We calculated the defect formation energy, outward shift of the neighbours and maximum shift of a host atom of 16 point defects in crystals that contain sulfur. The method was SevenNet-0, and the program was SevenNet.

```
crystal    crystal structure                                                                         defect  defect formation energy (eV)  mean outward shift of neighbours (Å)  max. shift of a host atom (Å)
Cd3TeSeS                P3m1                            Cd vacancy (next to 1 S and 3 Te), cell of 23 atoms                           1.9                                 −0.31                           0.35
LiGaS2                Pna2_1                                      S vacancy (site 1 of 2), cell of 31 atoms                           2.6                                 −0.14                           0.54
RbLaS2                  R-3m                                                    S vacancy, cell of 27 atoms                           3.4                                  0.25                           0.25
MnCr2S4               spinel                                                   Mn vacancy, cell of 27 atoms                           1.2                                  0.01                           0.10
ZnHgSeS                  R3m                                                    S vacancy, cell of 27 atoms                           1.2                                 −0.36                           0.71
PbS                rock salt                                             Pb-on-S antisite, cell of 32 atoms                           3.2                                  0.10                           0.10
MgZnCd2S4               P3m1  Cd-on-Zn antisite, +0.5% biaxial strain in the (0001) plane, cell of 32 atoms                           0.3                                  0.14                           0.16
KCrS2                   R-3m                                                    S vacancy, cell of 27 atoms                           2.0                                  0.24                           0.24
BiSbTe2S                   –                     S vacancy (next to 2 Bi and 4 Sb), sheet, cell of 19 atoms                           1.1                                  0.01                           0.06
MgS                rock salt                                                    S vacancy, cell of 31 atoms                           0.8                                  0.14                           0.14
CdS                 wurtzite          S vacancy, −1.6% biaxial strain in the (0001) plane, cell of 35 atoms                           1.2                                 −0.22                           0.48
Sn4TeS7                  R3m                      S-on-Sn antisite (next to 5 S and 1 Te), cell of 24 atoms                           2.1                                  0.01                           0.47
MgZn2SeS2               P3m1                                                   Mg vacancy, cell of 23 atoms                           4.5                                 −0.10                           0.13
Si2P2S                Cmc2_1                                                    P vacancy, cell of 29 atoms                           1.5                                 −0.30                           0.38
AlCuS2                 I-42d                                            Al-on-Cu antisite, cell of 32 atoms                           0.7                                  0.00                           0.12
NbS2                       –                                            Nb vacancy, sheet, cell of 35 atoms                           1.4                                  0.09                           0.11
```

The defect formation energy is highest for the Mg vacancy in MgZn2SeS2 (4.5 eV) and lowest for the Cd-on-Zn antisite in MgZnCd2S4 (0.3 eV). No clear pattern connects the maximum shift of a host atom with the defect formation energy in this table. Each defect is neutral, and its energy is for exchange of atoms with the pure elements.